Calculated lattice parameter c, mean nearest-neighbour distance and density of crystals of space group C2 that contain tellurium

In this example, 9 crystals of space group C2 that contain tellurium are compared. Their lattice parameter c, mean nearest-neighbour distance and density were calculated with PBE, using GPAW.

| crystal | c (Å) | mean nearest-neighbour distance (Å) | density (g/cm³) |
|---|---|---|---|
| In2Cu2TeSe2S | 5.8944 | 2.444 | 5.431 |
| Al2Cu2TeSe3 | 5.7729 | 2.460 | 4.777 |
| Li2Al2TeSe3 | 6.1129 | 2.487 | 3.531 |
| Al2Au2TeSe3 | 6.1681 | 2.493 | 6.353 |
| Al2Ag2TeSe3 | 6.1787 | 2.518 | 4.923 |
| CoCu2SnTe4 | 6.0854 | 2.589 | 5.994 |
| CsCrP2Te7 | 7.7733 | 2.661 | 4.306 |
| GaInTeSe | 6.7576 | 2.721 | 5.398 |
| ZnCdHg4Te6 | 7.7211 | 2.726 | 7.441 |

In general, the lattice parameter c tends to be larger where the mean nearest-neighbour distance is larger. This is a tendency, not a strict rule. An exception to this tendency is formed by CoCu2SnTe4 and Al2Au2TeSe3. The mean nearest-neighbour distance of CoCu2SnTe4 is larger (2.589 Å against 2.493 Å), yet its lattice parameter c (6.0854 Å) is smaller than that of Al2Au2TeSe3 (6.1681 Å).

Of all crystals in the table, CsCrP2Te7 has the largest lattice parameter c, 7.7733 Å, while Al2Cu2TeSe3 has the smallest lattice parameter c, 5.7729 Å. A single element is replaced by the next one down its group in the series Al2Cu2TeSe3 5.7729 Å, Al2Ag2TeSe3 6.1787 Å, Al2Au2TeSe3 6.1681 Å. Here the lattice parameter c does not change in one direction throughout. If only the 6 crystals that contain selenium are considered, a mean lattice parameter c of 6.1474 Å is obtained, compared with 7.1933 Å for the remaining crystals.